Crystals of space group R3m: band gaps

We calculated the band gaps of 10 crystals of space group R3m. The method was LDA (VWN), and the program was FLEUR. Before these calculations, all structures had been relaxed with PBE+D3(BJ). The mean atomic mass is given for reference. It is obtained from the formula, not from the calculations.

<table>
<tr><th>crystal</th><th>mean atomic mass (u)</th><th>band gap (eV)</th></tr>
<tr><td>WSeS</td><td>98</td><td>0.772</td></tr>
<tr><td>WTeSe</td><td>130</td><td>0.699</td></tr>
<tr><td>GaSe</td><td>74</td><td>0.562</td></tr>
<tr><td>GaBP2</td><td>36</td><td>0.265</td></tr>
<tr><td>Mg2PBr</td><td>40</td><td>0.245</td></tr>
<tr><td>InBiTeSe2</td><td>122</td><td>0.238</td></tr>
<tr><td>Mg2BiBr</td><td>84</td><td>0.000</td></tr>
<tr><td>ScSbTe2Se</td><td>100</td><td>0.000</td></tr>
<tr><td>Mg2AsBr</td><td>51</td><td>0.000</td></tr>
<tr><td>Mg2SbBr</td><td>63</td><td>0.000</td></tr>
</table>

Splitting the table helps here. The 4 crystals that contain bromine average 0.061 eV in band gap, and the rest average 0.423 eV. Knowing the band gap of a crystal in this table does not help predict its mean atomic mass.